Density of states near the Fermi level, surface energy and mean nearest-neighbour distance of films that contain zirconium

For 8 films that contain zirconium, the density of states near the Fermi level, surface energy and mean nearest-neighbour distance given here were calculated with PBE, using Quantum ESPRESSO.

```
crystal,crystal structure,film,DOS within 0.2 eV of the Fermi level (states/eV per atom),surface energy (J/m²),mean nearest-neighbour distance (Å)
ZrHf2MoC4(010),C2/m,4.9 Å,0.5,3.1,2.1638
Zr3Ti2VC6(010),C2/m,14.3 Å,0.3,3.1,2.1416
ZrHfSi2(010),Pmc2_1,15.9 Å,0.6,2.3,2.5825
ZrTiCS(11-20),R3m,5.0 Å,0.6,1.9,2.2502
Zr2Hf3(001),C2/m,14.5 Å,1.3,1.8,3.0889
ZrTiSi2(100),Pmn2_1,9.3 Å,0.5,1.8,2.5130
Zr3Al(111),Cu3Au type,10.1 Å,1.5,1.7,3.0127
ZrAl2(10-10),P6_3/mmc,13.7 Å,0.5,1.7,2.7576
```

The density of states near the Fermi level and the mean nearest-neighbour distance tend to rise together: a higher density of states near the Fermi level usually comes with a larger mean nearest-neighbour distance. ZrTiCS(11-20) goes against this trend. Its density of states near the Fermi level is higher than that of ZrAl2(10-10), 0.6 states/eV per atom against 0.5 states/eV per atom. Yet its mean nearest-neighbour distance is smaller, 2.2502 Å against 2.7576 Å.